# Point defects in crystals that contain nitrogen: computed defect formation energy and outward shift of the neighbours

This entry collects defect formation energy and outward shift of the neighbours of 17 point defects in crystals that contain nitrogen, each obtained with MACE-MPA-0 in MACE 0.3.16.

```
crystal	crystal structure	defect	defect formation energy (eV)	mean outward shift of neighbours (Å)
InAlN2	P3m1	Al-on-In antisite (site 2 of 4), cell of 48 atoms	-3.435	-0.226
B3PN2	P3m1	P vacancy, cell of 23 atoms	-0.162	-0.181
Ga3In2N5	C2	N vacancy (site 2 of 3), cell of 29 atoms	1.995	-0.109
SiGe5N8	Pm	Si-on-Ge antisite (site 1 of 5), cell of 42 atoms	-2.313	-0.088
ZnSnN2	P-6m2	N vacancy (next to 3 Sn and 2 Zn), cell of 31 atoms	0.087	-0.073
ZrTiN2	P4/mmm	Ti-on-Zr antisite, cell of 32 atoms	-0.113	-0.062
Al2Ga3InN6	Cm	Al-on-Ga antisite (site 1 of 3), cell of 24 atoms	-1.721	-0.049
Ti3NbCN3	R3m	N-on-C antisite, cell of 32 atoms	-1.410	0.020
Si3Ge3N8	R-3m	N vacancy (next to 1 Ge and 3 Si), cell of 27 atoms	3.964	0.027
Zr2HfTiN4	Pmm2	N vacancy (site 2 of 4), cell of 31 atoms	3.113	0.048
AlIn2N3	P3m1	In vacancy (site 3 of 4), cell of 35 atoms	5.410	0.054
ZrHf5N6	C2/m	Hf vacancy (site 2 of 3), cell of 35 atoms	2.106	0.074
ZrHf3CN3	I4mm	Hf vacancy (next to 2 C and 4 N), cell of 31 atoms	3.769	0.079
Sc3Ga2InN6	Cm	Sc vacancy (site 2 of 3), cell of 23 atoms	6.528	0.128
ScInN2	P4/mmm	Sc vacancy, cell of 31 atoms	6.881	0.148
La3Al3N2O6	Cm	La-on-Al antisite (3-fold site), cell of 28 atoms	-0.474	0.184
ZrSi5N8	I-4	Si vacancy (site 2 of 2), cell of 27 atoms	6.504	0.690
```

The defect formation energy tends to follow the outward shift of the neighbours: a larger outward shift of the neighbours usually comes with a higher defect formation energy. Compare the La-on-Al antisite in La3Al3N2O6 with the N vacancy in Si3Ge3N8: the outward shift of the neighbours is 0.184 Å against 0.027 Å, while the defect formation energy is −0.474 eV against 3.964 eV, so the defect formation energy of the La-on-Al antisite in La3Al3N2O6 is lower despite its larger outward shift of the neighbours. Among these crystals, the highest defect formation energy belongs to the Sc vacancy in ScInN2 and the lowest defect formation energy to the Al-on-In antisite in InAlN2. The defects are neutral, and their energies are for atoms exchanged with the pure elements.